**Computed values for crystals of three elements: volume per atom and formation energy**

The table below gives the volume per atom and formation energy of 7 crystals of three elements, calculated with r2SCAN+D3(BJ) in VASP.

| crystal | structure | volume per atom (Å³) | formation energy (eV/atom) |
|---|---|---|---|
| ZnSnO2 | P2_1/m | 14.74 | −1.378 |
| Nd2TeO2 | P-3m1 | 20.74 | −3.160 |
| Hf2SnS6 | C2/m | 22.61 | −1.423 |
| Zr3SnS8 | P-3m1 | 22.89 | −1.494 |
| Ga3In5S8 | P3m1 | 24.43 | −0.742 |
| Mg2SbSe2 | P6_3/mmc | 24.89 | −0.535 |
| GeSn2Se6 | C2/m | 25.25 | −0.336 |

Crystals with a higher formation energy tend to have a larger volume per atom as well. Compare ZnSnO2 with Zr3SnS8: the formation energy is −1.378 eV/atom for ZnSnO2 and −1.494 eV/atom for Zr3SnS8, so higher for ZnSnO2, whereas the volume per atom of ZnSnO2, 14.74 Å³, is smaller than that of Zr3SnS8, 22.89 Å³. The highest formation energy in the table belongs to GeSn2Se6, at −0.336 eV/atom, and the lowest to Nd2TeO2, at −3.160 eV/atom.